**Gap between filled and empty levels, maximum shift of a host atom and outward shift of the neighbours across a set of point defects in crystals that contain nitrogen**

Here we collect 6 point defects in crystals that contain nitrogen and list their gap between filled and empty levels, maximum shift of a host atom and outward shift of the neighbours. All values were calculated with LDA, using CP2K.

| crystal | crystal structure | defect | gap between filled and empty levels (eV) | max. shift of a host atom (Å) | mean outward shift of neighbours (Å) |
|---|---|---|---|---|---|
| ZrSi2Ge2SnN8 | Pm | Zr-on-Si antisite (site 2 of 2), cell of 28 atoms | 2.2 | 0.39 | 0.221 |
| ScAlN2 | R-3m | Sc vacancy, +2% biaxial strain in the (0001) plane, cell of 31 atoms | 0.0 | 0.12 | 0.107 |
| Al2Ga3InP3N3 | P31m | Ga-on-Al antisite, cell of 36 atoms | 0.0 | 0.05 | 0.051 |
| Si3Ge3N8 | R-3m | Si-on-Ge antisite, cell of 28 atoms | 1.8 | 0.06 | -0.057 |
| SiGe5N8 | I-4 | Si-on-Ge antisite (site 1 of 2), cell of 28 atoms | 2.8 | 0.08 | -0.081 |
| Sn3N4 | P31c | N vacancy (site 2 of 4), cell of 27 atoms | 0.0 | 0.10 | -0.092 |

For this set of crystals, maximum shift of a host atom and gap between filled and empty levels appear to be unrelated. Averaged over the 3 crystals that contain germanium, the gap between filled and empty levels is 2.3 eV, compared with 0.0 eV for the remaining ones.